Longitudinal speed of sound, Poisson's ratio and density of crystals that contain nitrogen

This table covers 10 crystals that contain nitrogen. It shows longitudinal speed of sound, Poisson's ratio and density. Each value is a PET-OMat-S result from UPET 0.3.1.

```
crystal             longitudinal speed of sound (km/s)  Poisson's ratio  density (g/cm³)
Si3N4 (Fd-3m)                                     12.7           0.1768              3.9
Sc3Al2InN6 (Cm)                                    8.6           0.2294              5.0
Mg3Si2Ge2SnN8 (P1)                                 7.5           0.2629              4.3
Zr4AlN3 (P6_3/mmc)                                 7.1           0.2378              6.3
TaNbCr2N2 (P4mm)                                   7.0           0.2828             10.0
Hf3V5N8 (Pmm2)                                     6.9           0.2793              9.6
Zr2HfN3 (Cmmm)                                     6.7           0.2714              9.3
CoN (zinc blende)                                  6.7           0.4350              6.3
Hf3V2N5 (Immm)                                     6.1           0.2783             11.0
HfW2N3 (P2/m)                                      4.9           0.3864             15.2
```

Longitudinal speed of sound and density tend to move in opposite directions. Where the longitudinal speed of sound is higher, the density is mostly lower. Take TaNbCr2N2 and CoN. TaNbCr2N2 has the higher longitudinal speed of sound, 7.0 km/s against 6.7 km/s. But its density is higher, 10.0 g/cm³ against 6.3 g/cm³. Of all the crystals here, Si3N4 has the highest longitudinal speed of sound. Its value is 12.7 km/s. The lowest longitudinal speed of sound is that of HfW2N3, 4.9 km/s.